Here we look at 6 crystals of space group P6_3mc. Their lattice parameter a and effective electron mass were calculated with vdW-DF-cx in SIESTA 5.4.2 and are given in the table.

<table>
<tr><th>crystal</th><th>a (Å)</th><th>electron mass (mₑ)</th></tr>
<tr><td>TiSiC2</td><td>3.195</td><td>0.69</td></tr>
<tr><td>MoTeSe</td><td>3.426</td><td>0.55</td></tr>
<tr><td>HfSiC2</td><td>3.305</td><td>0.50</td></tr>
<tr><td>ZrSiC2</td><td>3.311</td><td>0.46</td></tr>
<tr><td>GaInS2</td><td>3.735</td><td>0.15</td></tr>
<tr><td>GaInSe2</td><td>3.914</td><td>0.07</td></tr>
</table>

The effective electron mass spans from 0.07 mₑ for GaInSe2 to 0.69 mₑ for TiSiC2. As a rule of thumb for this table, the effective electron mass is smaller in crystals whose lattice parameter a is larger.

Not every pair fits. MoTeSe has a lattice parameter a of 3.426 Å and HfSiC2 one of 3.305 Å, so the lattice parameter a of MoTeSe is larger, but the effective electron mass of MoTeSe is larger: 0.55 mₑ, compared with 0.50 mₑ for HfSiC2. The series TiSiC2 0.69 mₑ, ZrSiC2 0.46 mₑ, HfSiC2 0.50 mₑ swaps one element for the next one down its group, and the effective electron mass goes up at some steps and down at others. Among the crystals that contain carbon, 3 in all, the mean effective electron mass is 0.55 mₑ, while the remaining crystals average 0.26 mₑ.